Below are 6 crystals of space group I4_1/amd that contain silicon. For each one, the table shows the formation energy and band gap that come out of our PBEsol calculations in the unnamed plane-wave code.

```
crystal	formation energy (eV/atom)	band gap (eV)
CaSi2	-0.42	0.00
Si2Sn	0.14	0.00
HfSiO4	-3.25	5.37
HfSiSe4	-0.73	0.68
HfSiS4	-1.06	1.57
ThSi2	-0.68	0.00
```

Si2Sn has the highest formation energy in the table, 0.14 eV/atom, and HfSiO4 has the lowest, −3.25 eV/atom. When the formation energy goes up, the band gap mostly goes down.